# Net spin moment per atom, bulk modulus and formation energy for a set of crystals of three elements

Below are the net spin moment per atom, bulk modulus and formation energy of 6 crystals of three elements. The values come from PBEsol calculations done in the unnamed code, not from measurement.

| crystal | structure | net moment per atom (μB) | bulk modulus (GPa) | formation energy (eV/atom) |
|---|---|---|---|---|
| Ti3CrN4 | Pm-3m | 0.286 | 293 | −1.5802 |
| Hf3VN4 | Pm-3m | 0.243 | 270 | −1.6564 |
| TiCr3N4 | Pm-3m | 0.892 | 270 | −0.8476 |
| Ce2CuO4 | I4/mmm | 0.193 | 159 | −2.7203 |
| KGdTe2 | R-3m | 1.750 | 29 | −1.3998 |
| KDyTe2 | R-3m | 1.231 | 28 | −1.3584 |

The formation energy and the net spin moment per atom broadly follow each other in this table: where one is higher, the other is mostly larger. An example that does not fit is TiCr3N4, whose formation energy (−0.8476 eV/atom) is higher than that of KGdTe2 (−1.3998 eV/atom), although its net spin moment per atom (0.892 μB) is smaller than that of KGdTe2 (1.750 μB). Of all entries, KGdTe2 has the largest net spin moment per atom (1.750 μB), while Ce2CuO4 has the smallest (0.193 μB).